### Values of mean nearest-neighbour distance and surface energy in films with (100) faces that contain arsenic

All values in the table were calculated with MACE-MPA-0 using MACE 0.3.16. They cover the mean nearest-neighbour distance and surface energy of 12 films with (100) faces that contain arsenic.

| crystal | crystal structure | film | mean nearest-neighbour distance (Å) | surface energy (J/m²) |
|---|---|---|---|---|
| B3SbAs2(100) | Imm2 | 3.5 Å | 1.982 | 0.74 |
| CeGaNi2As(100) | I4mm | 4.1 Å | 2.397 | 1.10 |
| Al4GaAs5(100) | Imm2 | 6.0 Å | 2.444 | 0.64 |
| ThCo2As2(100) | P4/nmm | 6.2 Å | 2.456 | 1.21 |
| CaNi2As2(100) | I4/mmm | 8.2 Å | 2.465 | 0.90 |
| Ga3In2As5(100) | Imm2 | 6.3 Å | 2.505 | 0.51 |
| BaCuRuAs2(100) | I-4m2 | 4.1 Å | 2.524 | 0.63 |
| In5AsP4(100) | Imm2 | 8.5 Å | 2.549 | 0.53 |
| NbAsP(100) | C2/m | 8.0 Å | 2.558 | 1.39 |
| GdCuAs2(100) | P4/nmm | 7.9 Å | 2.583 | 0.92 |
| NbAs(100) | I4_1md | 6.9 Å | 2.589 | 2.04 |
| RbZrFeAs2(100) | I-4m2 | 6.3 Å | 2.677 | 0.79 |

The surface energy ranges from 0.51 J/m² for Ga3In2As5(100) to 2.04 J/m² for NbAs(100). Mean nearest-neighbour distance and surface energy show no consistent trend with respect to each other here. With almost equal mean nearest-neighbour distances, 2.583 Å and 2.589 Å, GdCuAs2(100) and NbAs(100) still differ clearly in surface energy: 0.92 J/m² against 2.04 J/m².